# Calculated surface energy and mean nearest-neighbour distance for films that contain tin

Below are surface energy and mean nearest-neighbour distance of 8 films that contain tin. We calculated them with the unnamed plane-wave code at the r2SCAN+SOC level.

```
crystal         crystal structure    film  surface energy (J/m²)  mean nearest-neighbour distance (Å)
TaSn2(101)                 I4/mcm   8.6 Å                   1.07                               2.7844
Ti3Sn(10-11)             P6_3/mmc  10.3 Å                   1.98                               2.7628
Mg2PtSn(11-20)           P6_3/mmc  11.5 Å                   0.89                               2.6835
RuSn2(100)                 I4/mcm   9.5 Å                   1.14                               2.6702
CaRu4Sn6(001)               I-42m   9.8 Å                   1.47                               2.6692
CuAuSn(100)                I4/mmm   8.2 Å                   0.89                               2.6358
Cu2SnTe3(010)                Imm2  12.9 Å                   0.30                               2.5751
Cu3Sn(001)                   Pmmn   4.8 Å                   0.81                               2.5459
```

The highest surface energy in the table belongs to Ti3Sn(10-11), at 1.98 J/m². The lowest belongs to Cu2SnTe3(010), at 0.30 J/m². Crystals with a higher surface energy mostly have a larger mean nearest-neighbour distance as well. The tendency does not hold for CaRu4Sn6(001) compared with TaSn2(101). CaRu4Sn6(001) has the higher surface energy, 1.47 J/m² against 1.07 J/m². Its mean nearest-neighbour distance of 2.6692 Å is still smaller than the 2.7844 Å of TaSn2(101). 3 crystals in the table contain copper. Their mean surface energy is 0.67 J/m², compared with 1.31 J/m² for the remaining ones.